**Calculated values: Young's modulus, volume per atom and minimum optical phonon frequency of crystals that contain antimony**

For 10 crystals that contain antimony, the Young's modulus, volume per atom and minimum optical phonon frequency were computed with SevenNet-l3i5 using SevenNet 0.13.0, and the results are given in the table.

```
crystal,structure,Young's modulus (GPa),volume per atom (Å³),min. optical phonon at Γ (cm⁻¹)
K2NbSbO6,Amm2,220.5,13.255,111.0
Al2GaInSbN3,P1,66.0,16.319,46.9
Li2Zn2GaSb,Pm,33.4,18.616,23.5
Ga2In2SbN3,P1,36.4,18.715,37.7
Y4SbClO4,C2/m,65.0,19.107,-37.2
GaAlSb2,P4/mmm,55.5,23.843,29.6
Ga4SbAs2P,R3m,74.6,24.288,43.6
Ga2In2SbP3,Cm,77.5,25.668,52.0
BaTiSb2,I4/mmm,43.0,31.303,-64.0
Bi3Sb5,Cm,34.7,34.070,32.0
```

Across the table, the Young's modulus is usually higher where the minimum optical phonon frequency is higher. Against this tendency, the Young's modulus of Ga2In2SbN3 is lower than that of Y4SbClO4, 36.4 GPa as opposed to 65.0 GPa, even though Ga2In2SbN3 has the higher minimum optical phonon frequency of the two (37.7 cm⁻¹ as opposed to −37.2 cm⁻¹).

Li2Zn2GaSb likewise departs from the trend. Its minimum optical phonon frequency (23.5 cm⁻¹) is higher than that of BaTiSb2 (−64.0 cm⁻¹), while its Young's modulus, at 33.4 GPa, is lower than the 43.0 GPa of BaTiSb2. The highest minimum optical phonon frequency belongs to K2NbSbO6 (111.0 cm⁻¹), the lowest to BaTiSb2 (−64.0 cm⁻¹).

In the table of phonon frequencies, a negative value denotes an imaginary frequency, which indicates that the structure is not stable in this form. Whether every one of these crystals can actually be made is not settled by such calculations. Some are known only on paper.